### Calculated formation energy, band gap and volume per atom of crystals of three elements

For 9 crystals of three elements, the formation energy, band gap and volume per atom given below were obtained from PBEsol+D3(BJ)-ATM calculations carried out in the unnamed code. Unlike the other columns, the mean atomic mass is determined by the formula alone and was not calculated.

```
crystal	structure	formation energy (eV/atom)	band gap (eV)	volume per atom (Å³)	mean atomic mass (u)
GaInTe2	P-6m2	-0.22	0.000	30.634	109.94
GaInSe2	P-6m2	-0.46	0.510	25.370	85.62
Ga4SbP3	P-43m	-0.24	0.351	21.486	61.70
Mg2AlTl	F-43m	0.12	0.000	21.139	69.99
TaMo3S8	P-6m2	-1.11	0.000	16.839	60.44
LiAlO2	P4_12_12	-2.79	4.745	10.231	16.48
YAlO3	R-3c	-3.48	5.073	9.887	32.78
LiAlO2	R-3m	-2.87	6.594	7.859	16.48
SiCO4	Cmmm	-1.07	2.313	7.346	17.35
```

The highest formation energy in the table belongs to Mg2AlTl (0.12 eV/atom), the lowest formation energy to YAlO3 (-3.48 eV/atom). A higher formation energy is, for most entries, accompanied by a smaller band gap. This does not apply to every pair. GaInSe2 has a higher formation energy than TaMo3S8 (-0.46 eV/atom and -1.11 eV/atom) and nevertheless a larger band gap (0.510 eV and 0.000 eV).